This table covers 13 films with (100) faces. Its columns show the band gap, electron affinity and ionisation energy. Each value is the result of a calculation with WC, done in GPAW. A separate method, r2SCAN, was used earlier to relax the crystal structures.

| crystal | crystal structure | film | band gap (eV) | electron affinity (eV) | ionisation energy (eV) |
|---|---|---|---|---|---|
| TiO2(100) | rutile | 6.9 Å | 2.142 | 5.614 | 7.756 |
| TiWO5(100) | Pmn2_1 | 5.7 Å | 1.508 | 5.467 | 6.975 |
| Ag2S3(100) | Fdd2 | 6.0 Å | 0.836 | 4.685 | 5.521 |
| GaTlSe2(100) | I4/mcm | 4.0 Å | 0.844 | 4.572 | 5.416 |
| Al4InSb4P(100) | I-4 | 14.4 Å | 0.517 | 4.293 | 4.810 |
| Al2InSb3(100) | I-4m2 | 11.1 Å | 0.533 | 4.197 | 4.730 |
| Pb2SeS(100) | P4/nmm | 6.4 Å | 0.735 | 3.765 | 4.500 |
| Ga5As2P3(100) | C2 | 17.5 Å | 1.055 | 3.705 | 4.760 |
| Ga5Sb3As2(100) | Imm2 | 4.2 Å | 1.220 | 3.686 | 4.906 |
| Ga2In3As5(100) | Imm2 | 4.2 Å | 1.607 | 3.534 | 5.141 |
| MgZn2Te3(100) | Imm2 | 10.9 Å | 1.924 | 3.447 | 5.371 |
| CdPb2S3(100) | Immm | 8.0 Å | 1.301 | 3.364 | 4.664 |
| BaH2(100) | Pnma | 9.9 Å | 2.641 | 2.073 | 4.714 |

The electron affinity and the ionisation energy tend to rise together. Where the electron affinity is larger, the ionisation energy is usually higher too. Al2InSb3(100) and MgZn2Te3(100) go against the trend. The electron affinity is 4.197 eV for Al2InSb3(100) and 3.447 eV for MgZn2Te3(100). But the ionisation energy is 4.730 eV for Al2InSb3(100) and 5.371 eV for MgZn2Te3(100), so it is lower for Al2InSb3(100). At the top for ionisation energy stands TiO2(100), with 7.756 eV. At the bottom stands Pb2SeS(100), with 4.500 eV.